**Computed lattice parameter c, band gap and mean nearest-neighbour distance for crystals of space group Cmc2_1 that contain selenium**

Listed below are 9 crystals of space group Cmc2_1 that contain selenium together with their lattice parameter c, band gap and mean nearest-neighbour distance. These values were obtained from r2SCAN calculations in the unnamed code.

```
crystal     c (Å)  band gap (eV)  mean nearest-neighbour distance (Å)
Cd3TeSe2    7.250          1.122                                2.690
Ag2SnTe2Se  7.285          0.170                                2.686
LaTaSe4     7.128          0.296                                2.591
Mg2CdSeS2   6.667          2.950                                2.487
Ag2SnSeS2   6.869          0.459                                2.467
Mg2ZnSe2S   6.575          3.133                                2.421
Zn2CdSeS2   6.466          2.013                                2.391
Ag2SiSe3    6.664          0.960                                2.381
Cu2GeSe2S   6.349          0.305                                2.300
```

The largest lattice parameter c in the table belongs to Ag2SnTe2Se (7.285 Å). The smallest belongs to Cu2GeSe2S (6.349 Å). A tendency is apparent: where the lattice parameter c is larger, the mean nearest-neighbour distance is usually larger as well. This does not hold for Ag2SnTe2Se and Cd3TeSe2. The lattice parameter c is 7.285 Å for Ag2SnTe2Se and 7.250 Å for Cd3TeSe2, whereas the mean nearest-neighbour distance is 2.686 Å for Ag2SnTe2Se and 2.690 Å for Cd3TeSe2, so that the mean nearest-neighbour distance of Ag2SnTe2Se is smaller. The 5 crystals that contain sulfur have a mean lattice parameter c of 6.585 Å, compared with 7.082 Å for the remaining crystals.